## Surface energy, net spin moment per atom and density of states near the Fermi level of films that contain oxygen

Calculations with PBEsol, run in GPAW, gave the surface energy, net spin moment per atom and density of states near the Fermi level of 15 films that contain oxygen, which are listed in the table.

| crystal | crystal structure | film | surface energy (J/m²) | net moment per atom (μB) | DOS within 0.2 eV of the Fermi level (states/eV per atom) |
|---|---|---|---|---|---|
| CoO(001) | rock salt | 12.5 Å | 0.539 | 1.465 | 1.5 |
| VAlO3(0001) | R-3 | 4.5 Å | 1.692 | 0.400 | 0.9 |
| TiOF(0001) | R-3m | 11.5 Å | 0.239 | 0.333 | 0.7 |
| Fe2O3(10-11) | R-3c | 7.8 Å | 1.640 | 0.793 | 0.6 |
| VCuTeO(100) | P4/nmm | 7.2 Å | 0.264 | 0.316 | 0.6 |
| MgCuO2(100) | Pmn2_1 | 9.9 Å | 1.077 | 0.239 | 0.6 |
| Ti3O5(001) | Cmcm | 14.9 Å | 1.119 | 0.000 | 0.5 |
| CuSnO2(100) | I4mm | 7.7 Å | 0.573 | 0.074 | 0.5 |
| CrPbO4(010) | Cmmm | 10.1 Å | 0.577 | 0.314 | 0.5 |
| TaVO4(100) | I-4m2 | 5.8 Å | 1.061 | 0.286 | 0.5 |
| TiCoO3(0001) | R-3 | 4.6 Å | 0.789 | 0.600 | 0.4 |
| MnO(001) | rock salt | 8.7 Å | 0.585 | 2.343 | 0.4 |
| TiVO4(010) | Cmmm | 13.0 Å | 0.401 | 0.167 | 0.4 |
| MgFeO2(11-20) | R-3m | 8.9 Å | 1.635 | 1.001 | 0.2 |
| MnZnO2(11-20) | P-6m2 | 5.3 Å | 0.893 | 1.211 | 0.2 |

Within this set, knowing the surface energy of a crystal said little about its net spin moment per atom.